Density and mean nearest-neighbour distance of crystals that contain antimony

The following table summarizes the density and mean nearest-neighbour distance of 12 crystals that contain antimony, as calculated with CP2K 2026.2 at the optB88-vdW level. No calculation is involved in the mean atomic mass, which is fixed by the formula of each compound.

| crystal | density (g/cm³) | mean atomic mass (u) | mean nearest-neighbour distance (Å) |
|---|---|---|---|
| Rb3Sb (P6_3/mmc) | 3.2 | 95 | 3.694 |
| Ca3SbN (Pm-3m) | 3.7 | 51 | 2.631 |
| CsSbP2O8 (P-3) | 3.9 | 37 | 1.718 |
| AlSb (wurtzite) | 4.1 | 74 | 2.694 |
| Ga7Sb2P5 (R3m) | 4.5 | 63 | 2.428 |
| In6SbP5 (P3m1) | 4.7 | 80 | 2.615 |
| ZnGeSbP (I2_12_12_1) | 4.8 | 73 | 2.494 |
| Ga4Sb3P (P-43m) | 5.0 | 84 | 2.558 |
| Ba3SrBiSb (Imm2) | 5.2 | 138 | 3.584 |
| In2SbAs (R3m) | 5.3 | 107 | 2.743 |
| InSb (zinc blende) | 5.3 | 118 | 2.886 |
| BiSbTe2O2 (Cmmm) | 6.7 | 103 | 2.509 |

The mean nearest-neighbour distance ranges from 1.718 Å for CsSbP2O8 to 3.694 Å for Rb3Sb. Crystals with a higher mean atomic mass tend to have a larger mean nearest-neighbour distance as well. An exception is found for BiSbTe2O2 and AlSb. The mean atomic mass of BiSbTe2O2 is higher (103 u against 74 u), yet its mean nearest-neighbour distance is smaller (2.509 Å against 2.694 Å).